Calculated Fermi velocity and density of states near the Fermi level of crystals of space group P4mm that contain copper

Listed below are the Fermi velocity and density of states near the Fermi level of 11 crystals of space group P4mm that contain copper, as obtained from calculations at the PBE level with SIESTA. Prior to these calculations, all structures were relaxed with PBEsol. The mean atomic mass requires no calculation of the kind reported here, since it is fixed by the chemical formula.

| crystal | mean Fermi velocity (×10⁵ m/s) | mean atomic mass (u) | DOS within 0.2 eV of the Fermi level (states/eV per atom) |
|---|---|---|---|
| TiAlCoCu | 3.0 | 49 | 0.690 |
| TiAlCu2 | 3.7 | 50 | 0.633 |
| TiVMnCu | 2.2 | 54 | 1.058 |
| AlNiCuAg | 6.9 | 64 | 0.385 |
| CrInFeCu | 2.0 | 72 | 0.860 |
| TiCuAgRu | 3.9 | 80 | 0.324 |
| Nb2CuRu | 3.5 | 88 | 0.671 |
| HfTiCuRu | 3.0 | 98 | 0.832 |
| NbCuPtRu | 3.5 | 113 | 0.322 |
| Ta2CuRu | 4.0 | 132 | 0.480 |
| CuAu2Sn | 9.8 | 144 | 0.289 |

Crystals with a higher Fermi velocity tend to have a lower density of states near the Fermi level, although the trend is not without exceptions. An exception is Ta2CuRu. Its Fermi velocity (4.0 ×10⁵ m/s) is higher than that of NbCuPtRu (3.5 ×10⁵ m/s), yet its density of states near the Fermi level, 0.480 states/eV per atom, is higher than the 0.322 states/eV per atom of NbCuPtRu. The Fermi velocity ranges from 2.0 ×10⁵ m/s for CrInFeCu to 9.8 ×10⁵ m/s for CuAu2Sn.